Computed work function and density of states near the Fermi level for films with (110) faces

Table 1 lists the work function and density of states near the Fermi level of 12 films with (110) faces, calculated at the AM05 level with SIESTA 5.4.2. Each structure had been relaxed with PBEsol before the present calculations.

| crystal | crystal structure | film | work function (eV) | DOS within 0.2 eV of the Fermi level (states/eV per atom) |
|---|---|---|---|---|
| ScN(110) | rock salt | 11.1 Å | 2.67 | 0.07 |
| Co5Pd(110) | P4/mmm | 5.4 Å | 4.58 | 1.47 |
| HfTi2N3(110) | I4/mmm | 8.7 Å | 2.29 | 0.46 |
| TiTaSi4(110) | F222 | 8.3 Å | 3.98 | 0.54 |
| Nb2W3(110) | C2/m | 4.3 Å | 3.87 | 1.03 |
| TiTaC2(110) | P4/mmm | 8.8 Å | 3.62 | 0.24 |
| FePt(110) | P4/mmm | 7.6 Å | 4.77 | 1.13 |
| RuO2(110) | Pa-3 | 5.1 Å | 4.63 | 0.61 |
| HfTiSi4(110) | F222 | 4.2 Å | 3.33 | 0.44 |
| Li2GaAu(110) | F-43m | 8.7 Å | 3.62 | 0.28 |
| TiCuRuW(110) | P4mm | 4.4 Å | 3.76 | 0.91 |
| FeNi(110) | P4/mmm | 8.7 Å | 4.21 | 0.87 |

- Among the crystals listed, the highest density of states near the Fermi level is found for Co5Pd(110), at 1.47 states/eV per atom, while ScN(110) has the lowest, at 0.07 states/eV per atom.
- Crystals with a larger work function tend to have a higher density of states near the Fermi level as well.
- One departure from this trend involves TiTaC2(110) and HfTi2N3(110): although the work function of TiTaC2(110) is larger (3.62 eV versus 2.29 eV), its density of states near the Fermi level, 0.24 states/eV per atom, is lower than that of HfTi2N3(110), 0.46 states/eV per atom.
- In RuO2(110) and Nb2W3(110) we find one more exception: RuO2(110) has the larger work function (4.63 eV vs. 3.87 eV), while its density of states near the Fermi level is lower (0.61 states/eV per atom vs. 1.03 states/eV per atom).